### Calculated distance to the site's neighbours and change in volume per atom of cadmium-doped crystals

This table contains distance to the site's neighbours and change in volume per atom of 8 cadmium-doped crystals, computed at the MACE-MPA-0+D3(BJ) level with MACE 0.3.16.

```
crystal      crystal structure                      defect  mean distance to neighbours (Å)  change in volume (%)
PbBi2Sb2Te7               P3m1  Cd-doped, cell of 36 atoms                            3.066                 −0.62
Al2In2Sb3As               Pmm2  Cd-doped, cell of 32 atoms                            2.734                  0.03
Sb2SeSI2                Pmn2_1  Cd-doped, cell of 24 atoms                            2.714                 −0.35
Ga3InTe2Se2               P3m1  Cd-doped, cell of 32 atoms                            2.643                  0.34
WS2                   P6_3/mmc  Cd-doped, cell of 24 atoms                            2.575                  2.90
ScGaN2                    R-3m  Cd-doped, cell of 28 atoms                            2.318                  2.91
Al2O3                     Pbcn  Cd-doped, cell of 40 atoms                            2.204                  3.44
TaBO4                 I4_1/amd  Cd-doped, cell of 36 atoms                            2.154                  4.98
```

Where the distance to the site's neighbours is larger, the change in volume per atom is usually smaller. One exception is given by Cd-doped Al2In2Sb3As and Cd-doped Sb2SeSI2, with values of distance to the site's neighbours of 2.734 Å and 2.714 Å and values of change in volume per atom of 0.03 % and −0.35 %. Here the crystal with the larger distance to the site's neighbours, Cd-doped Al2In2Sb3As, has the larger change in volume per atom.